## Defect formation energy and maximum atomic spin moment for a set of hydrogen interstitials

Here we present defect formation energy and maximum atomic spin moment for 7 hydrogen interstitials, all calculated with r2SCAN in GPAW 26.7.0.

```
crystal  crystal structure                            defect  defect formation energy (eV)  max. spin moment of an atom (μB)
MgNiO2                R-3m  H interstitial, cell of 29 atoms                         2.239                             1.678
Ta2O5                 C2/c  H interstitial, cell of 29 atoms                         1.086                             0.363
SrF2              fluorite  H interstitial, cell of 25 atoms                         2.342                             0.260
BaSr3F8              Pm-3m  H interstitial, cell of 25 atoms                         2.295                             0.259
Cu2O                 Pn-3m  H interstitial, cell of 25 atoms                         1.238                             0.236
C                 P6_3/mmc  H interstitial, cell of 73 atoms                         5.247                             0.221
KH               rock salt  H interstitial, cell of 33 atoms                         1.988                             0.036
```

In this set, the defect formation energy spans 1.086 eV (the H interstitial in Ta2O5) to 5.247 eV (the H interstitial in C). The defect formation energy does not follow the maximum atomic spin moment in any obvious way here. On average, the defect formation energy is 1.521 eV for the 3 crystals that contain oxygen and 2.968 eV for the others.